The following table gives calculated values of distance to the site's neighbours, maximum gap near the Fermi level and change in volume per atom for 7 point defects in crystals that contain chlorine. The calculations were carried out in tblite at the GFN1-xTB level.

```
crystal   crystal structure                                              defect  mean distance to neighbours (Å)  max. gap near the Fermi level (eV)  change in volume (%)
AgCl              rock salt                                              25% Mg                             2.78                                1.24                -1.599
Ag4Br3Cl              Pm-3m                          Li-doped, cell of 32 atoms                             2.76                                1.62                -1.381
MgAg6Cl8              Fm-3m                           S-doped, cell of 30 atoms                             2.61                                1.59                -1.245
Ag3Br2Cl              P-3m1                          Zn-doped, cell of 24 atoms                             2.90                                1.17                 0.433
CuAg3Cl4              P-43m                          Zn-doped, cell of 32 atoms                             2.30                                1.85                 0.470
Ag2BrCl                R-3m  12.5% Zn, −1.5% biaxial strain in the (0001) plane                             2.89                                1.16                 0.471
CuCl            zinc blende                          Br-doped, cell of 32 atoms                             2.52                                1.78                 0.936
```

On the whole, the maximum gap near the Fermi level is smaller where the distance to the site's neighbours is larger, even if not every pair of crystals follows this pattern. One pair that departs from this trend is Li-doped Ag4Br3Cl and S-doped MgAg6Cl8. Although the distance to the site's neighbours of Li-doped Ag4Br3Cl is larger (2.76 Å compared with 2.61 Å), its maximum gap near the Fermi level of 1.62 eV is larger than the 1.59 eV found for S-doped MgAg6Cl8.